**Crystals that contain carbon: density and volume per atom**

Calculated with r2SCAN in the unnamed plane-wave code, the density and volume per atom of 8 crystals that contain carbon are set out below. Mean atomic masses are taken from the formulae and do not come from the calculations.

| crystal | structure | mean atomic mass (u) | density (g/cm³) | volume per atom (Å³) |
|---|---|---|---|---|
| SiC | Pmma | 20 | 3.115 | 10.69 |
| Ti2C | Fd-3m | 36 | 4.469 | 13.35 |
| SnC3 | R3m | 39 | 5.842 | 11.00 |
| SnC3 | P-4m2 | 39 | 6.236 | 10.30 |
| LaC | WC type | 75 | 6.367 | 19.68 |
| CoC | rock salt | 35 | 7.451 | 7.91 |
| Cd3C2 | P-3m1 | 72 | 7.610 | 15.77 |
| W2Se2C | P-3m1 | 108 | 10.242 | 17.43 |

The highest density in the table belongs to W2Se2C, at 10.242 g/cm³, and the lowest to SiC, at 3.115 g/cm³. Where the mean atomic mass is higher, the density is generally higher too. Compare SnC3 (R3m) with CoC: the mean atomic mass is 39 u for SnC3 (R3m) and 35 u for CoC, so higher for SnC3 (R3m), whereas the density of SnC3 (R3m), 5.842 g/cm³, is lower than that of CoC, 7.451 g/cm³. SnC3 (R3m) is less dense than CoC even though its atoms weigh more on average. Each atom occupies more space (11.00 Å³ compared with 7.91 Å³), and as density is the mean atomic mass over the volume per atom, this is what decides it.